**The band gap and lattice parameter a of crystals with the cubic perovskite structure that contain oxygen**

This table lists the band gap and lattice parameter a of 10 crystals with the cubic perovskite structure that contain oxygen. All values were calculated with PBE in CP2K 2026.2.

| crystal | band gap (eV) | a (Å) |
|---|---|---|
| LaAlO3 | 3.28 | 3.818 |
| HfGeO3 | 1.46 | 4.079 |
| NaWO3 | 0.00 | 3.894 |
| AlInO3 | 0.00 | 3.719 |
| TiGaO3 | 0.00 | 3.874 |
| MgTiO3 | 1.51 | 3.844 |
| TiGeO3 | 1.96 | 3.887 |
| SrNbO3 | 0.00 | 4.075 |
| ZrGeO3 | 1.33 | 4.141 |
| ScInO3 | 0.00 | 4.063 |

The values TiGeO3 1.96 eV, ZrGeO3 1.33 eV, HfGeO3 1.46 eV come from one group of the periodic table. Only one element changes. Here the band gap shows no steady trend. Now compare band gap and lattice parameter a. In this table there is no clear relation between them.